### Calculated maximum zone-centre phonon frequency without LO shift and elastic constant C44 for crystals of space group P3m1 that contain carbon

Here you will find 14 crystals of space group P3m1 that contain carbon, each with its maximum zone-centre phonon frequency without LO shift and elastic constant C44 as calculated in SevenNet 0.13.0 at the SevenNet-l3i5 level.

```
crystal      max. phonon at Γ, no LO shift (cm⁻¹)  C44 (GPa)
TaVWC3                                     670.40        153
Hf2TiCN2                                   562.19        145
TaVMoC3                                    625.21        141
Ti3Nb3Si2C4                                627.91        114
Nb3VCN3                                    778.67        103
SiSnC2                                     857.57         84
TiTa3Al2C2                                 630.18         78
TaNbC                                      653.76         76
CrWCN                                      880.97         67
ZrNbC                                      521.71         43
NbCrC                                      560.63         40
Si3Sn4C                                    522.38         22
WSiC2                                      917.81         14
Zr3Si5C8                                   818.43          0
```

TaVWC3 has the highest elastic constant C44 in the table, at 153 GPa, and Zr3Si5C8 the lowest, at 0 GPa. The maximum zone-centre phonon frequency without LO shift and the elastic constant C44 vary largely independently of each other across the table. The 3 crystals that contain vanadium have a mean elastic constant C44 of 132 GPa, the others one of 62 GPa. Although the maximum zone-centre phonon frequency without LO shift is almost the same for TaVMoC3 and TiTa3Al2C2, at 625.21 cm⁻¹ and 630.18 cm⁻¹, the elastic constant C44 differs clearly: 141 GPa against 78 GPa.